## Crystals of space group Pm that contain sulfur: lattice parameter b, effective electron mass, band gap and effective hole mass

Below are calculated lattice parameter b, effective electron mass, band gap and effective hole mass for 7 crystals of space group Pm that contain sulfur. The values come from LDA calculations run in GPAW 26.7.0. Whether every crystal here can be synthesised is not established by the calculations, and some are purely hypothetical.

| crystal | b (Å) | electron mass (mₑ) | band gap (eV) | hole mass (mₑ) |
|---|---|---|---|---|
| HfPtSe2S2 | 3.61 | 0.489 | 0.307 | 0.61 |
| Zr3HfPb4S12 | 3.71 | 0.691 | 0.909 | 0.57 |
| ZrHf3Pb4S12 | 3.69 | 0.668 | 0.923 | 0.56 |
| Mg3Zn2Cd3S8 | 3.94 | 0.178 | 1.792 | 0.47 |
| Zn8Cd2Te3Se4S3 | 4.02 | 0.097 | 0.577 | 0.33 |
| Zn8Cd2TeSe4S5 | 3.93 | 0.117 | 0.888 | 0.31 |
| Zn8Cd2Te5Se4S | 4.12 | 0.081 | 0.433 | 0.23 |

Of all entries, the lattice parameter b is largest for Zn8Cd2Te5Se4S, at 4.12 Å, and smallest for HfPtSe2S2, at 3.61 Å. A larger lattice parameter b mostly goes with a smaller effective hole mass. The trend does not hold for Zr3HfPb4S12 compared with ZrHf3Pb4S12. With a lattice parameter b of 3.71 Å against 3.69 Å, Zr3HfPb4S12 still has the larger effective hole mass, 0.57 mₑ against 0.56 mₑ.